Here we look at 8 point defects in crystals that contain selenium. For each one, the maximum shift of a host atom, defect formation energy and outward shift of the neighbours were computed with optB88-vdW, using CP2K 2026.2, and the results are collected in the table.

```
crystal      crystal structure                                                                  defect  max. shift of a host atom (Å)  defect formation energy (eV)  mean outward shift of neighbours (Å)
PdSeS                   P2_1/c                                            Se vacancy, cell of 23 atoms                            0.6                         1.419                                 −0.23
PtSnSe2S2                 P3m1                      Pt-on-Se antisite (next to 3 Pt), cell of 24 atoms                            0.4                         1.101                                 −0.18
GeSb2Te2Se2                R3m                             Te vacancy (next to 3 Sb), cell of 27 atoms                            0.4                         1.478                                 −0.18
Pt3Se4S2                  P3m1                              Pt vacancy (site 3 of 3), cell of 35 atoms                            0.2                         3.502                                  0.05
Sb2TeSe2                   R3m                             Sb vacancy (next to 6 Se), cell of 34 atoms                            0.1                         2.093                                  0.07
Zn2SeS                     R3m                        Se-on-S antisite (site 2 of 2), cell of 32 atoms                            0.1                         0.541                                  0.08
WMoSe4                   P-6m2  Mo vacancy, −1.6% biaxial strain in the (0001) plane, cell of 23 atoms                            0.1                         4.608                                 −0.08
TaMoSe2S2                P-6m2                                            Mo vacancy, cell of 23 atoms                            0.0                         4.712                                 −0.01
```

For outward shift of the neighbours, the table runs from −0.23 Å for the Se vacancy in PdSeS up to 0.08 Å for the Se-on-S antisite in Zn2SeS. A crystal with a larger outward shift of the neighbours will, more often than not, have a smaller maximum shift of a host atom. Not every pair follows this rule. The Pt vacancy in Pt3Se4S2 has a larger outward shift of the neighbours than the Mo vacancy in WMoSe4 (0.05 Å against −0.08 Å), yet its maximum shift of a host atom is larger: 0.2 Å against 0.1 Å. The defects here are neutral, and their energies are for atoms exchanged with the pure elements.